Effective electron mass and mean nearest-neighbour distance of crystals that contain hafnium

Below are 10 crystals that contain hafnium with their effective electron mass and mean nearest-neighbour distance. The values come from PBE calculations run in CP2K 2026.2.

```
crystal        structure  electron mass (mₑ)  mean nearest-neighbour distance (Å)
ZrHfSe4           I4_1/a                 0.2                                 2.63
HfSnPb2O6         P4/mmm                 0.3                                 2.24
Ca2HfGeO6         P4/mmm                 0.3                                 2.08
HfSiGeSe6             P2                 0.5                                 2.37
Hf3Ge3N8              C2                 0.6                                 1.91
Ba2HfTiO6          Fm-3m                 0.7                                 2.20
Sr2ZrHfO6         P4/mbm                 0.7                                 2.20
HfTi2Pb3O9         P-3m1                 0.7                                 2.13
Hf2SiN4               Cc                 1.4                                 1.88
Zr2HfSi2PbO12         C2                 2.2                                 1.78
```

Crystals with a larger mean nearest-neighbour distance tend to have a smaller effective electron mass. Compare Ba2HfTiO6 with Ca2HfGeO6. With 2.20 Å against 2.08 Å, Ba2HfTiO6 has the larger mean nearest-neighbour distance. Its effective electron mass, however, is larger, at 0.7 mₑ against 0.3 mₑ.

Whether all of these crystals can be made is not answered by such calculations. Some exist only on paper.